**Calculated minimum direct gaps of crystals of space group P3m1**

We report the minimum direct gaps of 16 crystals of space group P3m1, calculated at the rSCAN level with GPAW. The crystal structures had previously been relaxed with PBEsol. The mean atomic mass requires no calculation, as it is fixed by the chemical formula.

| crystal | mean atomic mass (u) | minimum direct gap (eV) |
|---|---|---|
| LaLuO3 | 72.4 | 4.9 |
| ScAlN2 | 25.0 | 3.5 |
| YAl4BN6 | 24.3 | 2.9 |
| CuAgB2H8 | 16.8 | 2.8 |
| Zn6SeS5 | 52.6 | 2.2 |
| MgZnCd2S4 | 55.3 | 2.2 |
| MgZnCdO3 | 41.7 | 1.7 |
| HfSi4C5 | 35.1 | 1.6 |
| Cd6SeS5 | 76.1 | 1.2 |
| Ga3InN4 | 47.5 | 1.1 |
| Si3Ge5 | 55.9 | 0.7 |
| AlGaSbAs | 73.3 | 0.7 |
| GaAlSb2 | 85.1 | 0.5 |
| GaIn2AsP2 | 72.7 | 0.5 |
| AlInSbP | 73.6 | 0.4 |
| GaInSbAs | 95.3 | 0.2 |

The mean atomic mass and the minimum direct gap broadly move in opposite directions: where the former is higher, the latter is usually smaller. Comparing LaLuO3 with HfSi4C5 illustrates a departure from the trend. With a mean atomic mass of 72.4 u against 35.1 u, LaLuO3 might be expected to follow the pattern, yet its minimum direct gap of 4.9 eV is larger than the 1.6 eV found for HfSi4C5.

The mean atomic mass of LaLuO3 (72.4 u) is very close to that of AlGaSbAs (73.3 u), whereas their minimum direct gaps are distinctly different, at 4.9 eV and 0.7 eV respectively. LaLuO3 shows the largest minimum direct gap of the set (4.9 eV). At the other end lies GaInSbAs, with 0.2 eV.

It should be borne in mind that such calculations cannot show whether every crystal considered here can be made, and some are purely hypothetical.